**Table of lattice parameter a and Fermi velocity for crystals of the Cu3Au type**

For 12 crystals of the Cu3Au type, the lattice parameter a and Fermi velocity were calculated with LDA using Quantum ESPRESSO. The results are collected in the following table.

| crystal | a (Å) | mean Fermi velocity (×10⁵ m/s) |
|---|---|---|
| LiAl3 | 3.961 | 11.6 |
| Cu3Au | 3.665 | 8.6 |
| CuAu3 | 3.933 | 8.2 |
| YAl3 | 4.182 | 8.0 |
| LiAu3 | 3.942 | 7.3 |
| YIn3 | 4.510 | 7.2 |
| ZnPt3 | 3.844 | 4.6 |
| ScPt3 | 3.918 | 4.1 |
| Co3Ni | 3.424 | 3.0 |
| Ni3Sn | 3.638 | 1.6 |
| Ni3Si | 3.429 | 1.6 |
| Ni3Ge | 3.488 | 1.5 |

As a rule, though not without exceptions, a larger lattice parameter a is accompanied by a higher Fermi velocity. The trend does not hold for all pairs. The lattice parameter a of YIn3 is larger than that of Cu3Au (4.510 Å against 3.665 Å), but its Fermi velocity is lower (7.2 ×10⁵ m/s against 8.6 ×10⁵ m/s). Another case of this kind concerns Ni3Ge and Co3Ni. The lattice parameter a of Ni3Ge, at 3.488 Å, is larger than the 3.424 Å found for Co3Ni. Nevertheless, its Fermi velocity is lower, with 1.5 ×10⁵ m/s compared with 3.0 ×10⁵ m/s.